## Argon interstitials: defect formation energy and gap between filled and empty levels

The table below lists defect formation energy and gap between filled and empty levels for 7 argon interstitials. All values were calculated at the PBEsol level with GPAW.

| crystal | crystal structure | defect | defect formation energy (eV) | gap between filled and empty levels (eV) |
|---|---|---|---|---|
| LaNbO4 | I4_1/a | Ar interstitial, cell of 25 atoms | 4.69 | 3.3 |
| AlInP2 | P-4m2 | Ar interstitial, cell of 33 atoms | 4.48 | 1.5 |
| AlIn2P3 | P3m1 | Ar interstitial, cell of 25 atoms | 4.08 | 0.1 |
| AlIn4As4P | Cm | Ar interstitial, cell of 31 atoms | 3.11 | 0.2 |
| La3AgSiS7 | P6_3 | Ar interstitial, cell of 25 atoms | 2.96 | 1.8 |
| HgS | wurtzite | Ar interstitial, cell of 37 atoms | 2.18 | 0.0 |
| InAs | wurtzite | Ar interstitial, cell of 37 atoms | 2.17 | 0.0 |

The mean gap between filled and empty levels is 0.5 eV over the 4 crystals that contain indium and 1.7 eV over all other entries. Crystals with a higher defect formation energy tend to have a larger gap between filled and empty levels as well, though not in every case. A counterexample is the Ar interstitial in AlIn2P3 against the Ar interstitial in La3AgSiS7: its defect formation energy is higher (4.08 eV against 2.96 eV), but its gap between filled and empty levels of 0.1 eV is smaller than the 1.8 eV of the Ar interstitial in La3AgSiS7.

The defects are neutral. Their energies refer to atoms exchanged with the pure elements.